Below are 13 crystals of three elements. The columns give their effective electron mass and band gap. These values come from PBE+D3(BJ) calculations in VASP 6.6.1. The crystal structures were relaxed beforehand with PBE. The column for mean atomic mass needs no calculation. It follows directly from the formula. Measured band gaps are usually larger than those from PBE+D3(BJ).

| crystal | structure | mean atomic mass (u) | electron mass (mₑ) | band gap (eV) |
|---|---|---|---|---|
| Sr2ClF3 | R3m | 44.6 | 0.498 | 5.8 |
| AlNO4 | P3_221 | 17.5 | 0.578 | 5.3 |
| LuAl3O6 | R-3 | 35.2 | 0.389 | 4.7 |
| Si3Ge3N8 | Pm | 29.6 | 0.360 | 2.9 |
| Al3PN2 | Cmc2_1 | 23.3 | 0.388 | 2.5 |
| AlInO3 | C2/m | 38.0 | 0.285 | 2.3 |
| Na3BiSe3 | P2_13 | 73.6 | 0.902 | 1.8 |
| AuBS2 | I-42d | 68.0 | 0.213 | 1.3 |
| Al2InP3 | P3m1 | 43.6 | 0.360 | 1.3 |
| Al4AsP3 | R3m | 34.5 | 0.332 | 1.3 |
| Al3SbAs2 | Pm | 58.8 | 0.121 | 0.9 |
| InCu7O4 | C2/m | 52.0 | 0.231 | 0.5 |
| K5Sr2Sb3 | I4/mmm | 73.6 | 0.154 | 0.5 |

Compare LuAl3O6 with Al3PN2. Their effective electron masses are close, 0.389 mₑ and 0.388 mₑ. Their band gaps are not, 4.7 eV and 2.5 eV. The band gap mostly grows with the effective electron mass. A few crystals may break this pattern. An exception: Na3BiSe3 has an effective electron mass of 0.902 mₑ, above the 0.389 mₑ of LuAl3O6. Its band gap, 1.8 eV, is smaller than the 4.7 eV of LuAl3O6.